The table below lists the density of states near the Fermi level and mean nearest-neighbour distance of 14 single layers. All values were calculated with PBE+D3(BJ) in GPAW.

| crystal | DOS within 0.2 eV of the Fermi level (states/eV per atom) | mean nearest-neighbour distance (Å) |
|---|---|---|
| Hg2PI | 0.05 | 2.621 |
| Zr2TeSe3 | 0.19 | 2.717 |
| ZrHfTe2Se2 | 0.21 | 2.743 |
| InPN2 | 0.21 | 1.810 |
| ZnSiCS | 0.27 | 1.957 |
| Pt3Te2Se4 | 0.28 | 2.578 |
| ZrHf2TaSe8 | 0.31 | 2.640 |
| ZrSnTe4 | 0.33 | 2.904 |
| CdSnS3 | 0.34 | 2.554 |
| ZrMoTe2Se2 | 0.42 | 2.657 |
| Mo3SnS8 | 0.45 | 2.413 |
| V2Mo2Te5Se3 | 0.50 | 2.620 |
| VSnSe4 | 0.51 | 2.546 |
| RhAsI | 0.70 | 2.560 |

The crystal with the largest mean nearest-neighbour distance is ZrSnTe4 (2.904 Å), and the one with the smallest mean nearest-neighbour distance is InPN2 (1.810 Å). Sorting the crystals by density of states near the Fermi level does not bring any order into the mean nearest-neighbour distance. In this table, the two properties are not clearly related.